## Lattice parameter a and band gap in a set of crystals of space group I4/mcm that contain fluorine

This table covers 7 crystals of space group I4/mcm that contain fluorine. For each crystal it gives the lattice parameter a and band gap. The values come from calculations with r2SCAN, run in GPAW 26.7.0.

```
crystal  a (Å)  band gap (eV)
KHF2      5.61           8.03
KBrF4     6.14           3.71
KClF4     6.06           3.98
CsAgF3    6.35           0.00
CsHF2     6.12           7.32
KIF4      6.29           3.40
RbAgF3    6.18           0.00
```

CsAgF3 has the largest lattice parameter a in the table, at 6.35 Å. KHF2 has the smallest, at 5.61 Å. As a rule, a larger lattice parameter a goes with a smaller band gap in this table. CsHF2 and KClF4 go against this tendency. The lattice parameter a of CsHF2 is larger, at 6.12 Å against 6.06 Å. Yet its band gap is larger, at 7.32 eV against 3.98 eV. In the series KClF4 6.06 Å, KBrF4 6.14 Å, KIF4 6.29 Å, one element is replaced by the next one down its group. The lattice parameter a increases with each step. KBrF4 has a lattice parameter a of 6.14 Å, close to the 6.12 Å of CsHF2. Its band gap of 3.71 eV is clearly apart from the 7.32 eV of CsHF2.